For this comparison I took 10 crystals of three elements and calculated their maximum zone-centre phonon frequency without LO shift, minimum optical phonon frequency and density with RPBE, using VASP. I include the mean atomic mass for reference. It depends only on the formula.

```
crystal                mean atomic mass (u)  max. phonon at Γ, no LO shift (cm⁻¹)  min. optical phonon at Γ (cm⁻¹)  density (g/cm³)
MgSiN2 (P3m1)                            20                                  1015                            208.4              3.0
Mg3ZnS4 (Pm-3m)                          33                                   286                             21.9              3.1
VGaC2 (P6_3mc)                           36                                   803                             78.6              4.8
Al3As2P (I-4m2)                          44                                   411                             94.5              3.1
BaHCl (P4/nmm)                           58                                   832                             70.9              3.8
Zn2SeS (P3m1)                            60                                   272                             63.9              4.4
GaAuSi (half-Heusler)                    98                                   179                             74.0              8.4
Sn2TeS (P4/mmm)                          99                                    91                           −125.7              5.4
ZnHgSe2 (P3m1)                          106                                   182                             34.9              6.2
HgPbSe2 (P3m1)                          141                                   146                             16.0              6.3
```

Crystals with a higher mean atomic mass mostly turn out to have a higher density as well. The rule does not hold for BaHCl compared with VGaC2. Its mean atomic mass is higher (58 u versus 36 u), but its density is lower (3.8 g/cm³ versus 4.8 g/cm³). It may seem surprising that BaHCl, with its heavier atoms, is the less dense of the two. The explanation is the space each atom occupies, 25.05 Å³ for BaHCl against 12.43 Å³ for VGaC2. Because density is mean atomic mass over volume per atom, the larger volume outweighs the heavier mass. I find GaAuSi and Sn2TeS close in mean atomic mass (98 u and 99 u) but well apart in density (8.4 g/cm³ and 5.4 g/cm³).

The negative numbers among these phonon frequencies stand for imaginary ones. Their presence means this form of the structure is not stable.